Notes on crystals of three elements: minimum direct gaps

We look at 15 crystals of three elements in this table. The minimum direct gaps were calculated with PBE0, using PySCF. We did not relax the structures with the same method. That step was done with PBEsol. The mean atomic mass is not a calculated result. It follows from the formula.

| crystal | mean atomic mass (u) | minimum direct gap (eV) |
|---|---|---|
| HgCdSe2 (P-4m2) | 117.7 | 1.03 |
| LiScS2 (P-6m2) | 29.0 | 2.63 |
| B2PN (P3m1) | 16.7 | 2.69 |
| SnTeO4 (Cmmm) | 51.7 | 3.42 |
| CdHgS2 (P-4m2) | 94.3 | 1.70 |
| TaGaC2 (P6_3mc) | 68.7 | 2.58 |
| ZrSiO4 (F-43m) | 30.6 | 7.26 |
| ZrSiC2 (P6_3mc) | 35.8 | 2.29 |
| GaAlSb2 (P-4m2) | 85.1 | 1.82 |
| CdHg2Te3 (Imm2) | 149.4 | 0.98 |
| InCuO2 (P6_3/mmc) | 52.6 | 3.08 |
| ZnCdTe2 (P-4m2) | 108.2 | 2.38 |
| Cu4BrCl3 (P3m1) | 55.1 | 2.29 |
| VOsSb (half-Heusler) | 121.0 | 2.57 |
| InAlSb2 (P-4m2) | 96.3 | 1.96 |

ZrSiO4 has the largest minimum direct gap in the table, at 7.26 eV. CdHg2Te3 has the smallest minimum direct gap, at 0.98 eV. The minimum direct gap and the mean atomic mass mostly move in opposite directions here. Where the minimum direct gap is larger, the mean atomic mass is usually lower. Take VOsSb and GaAlSb2. The minimum direct gap of VOsSb is larger, 2.57 eV against 1.82 eV. But its mean atomic mass is higher, 121.0 u against 85.1 u. Among the crystals that contain oxygen, 3 in all, the mean minimum direct gap is 4.59 eV. Among the others it is 2.08 eV.